# Density of states near the Fermi level and maximum atomic spin moment of crystals that contain oxygen

PBEsol calculations in SIESTA supplied the density of states near the Fermi level and maximum atomic spin moment of the 18 crystals that contain oxygen in the following table. Mean atomic masses were obtained from the formulae rather than computed.

```
crystal     structure  DOS within 0.2 eV of the Fermi level (states/eV per atom)  max. spin moment of an atom (μB)  mean atomic mass (u)
Ca2FeCl2O2     I4/mmm                                                       0.24                             2.837                  34.1
Sr2TiRuO6      P4/mmm                                                       0.36                             0.000                  42.0
LuScNiO4         I4mm                                                       0.20                             0.438                  48.9
Ba2TaRuO6      P4/mmm                                                       0.34                             0.596                  65.3
Sr2CrGeO6       P-3m1                                                       0.48                             1.802                  39.6
Sr2FeMoO6       Fm-3m                                                       0.16                             3.744                  42.3
CdCoO2           R-3m                                                       0.97                             2.555                  50.8
TiTaO4          P-4m2                                                       0.74                             0.673                  48.8
YTiO3        P6_3/mmc                                                       0.50                             0.095                  37.0
Ca2TiCrO6      P4/mmm                                                       0.25                             1.748                  27.6
FeCoO2         P4/mmm                                                       0.85                             3.722                  36.7
NaCoO2           Pmmn                                                       0.78                             0.586                  28.5
Ba2MnHgO4      P4/mmm                                                       0.14                             2.645                  74.3
Al2RuBiO6          R3                                                       0.44                             0.753                  46.0
Sr2FeBiO6       Fm-3m                                                       0.17                             2.457                  53.6
Cu2SiO4         I-42m                                                       0.55                             0.000                  31.3
BaYCrCuO5        P4mm                                                       0.30                             2.401                  46.9
TiFe3O6            R3                                                       0.54                             3.680                  31.1
```

As far as this table goes, the maximum atomic spin moment does not follow the density of states near the Fermi level in any clear way. Similar values of density of states near the Fermi level need not imply similar values of maximum atomic spin moment: Cu2SiO4 and TiFe3O6 have 0.55 states/eV per atom and 0.54 states/eV per atom, but 0.000 μB and 3.680 μB.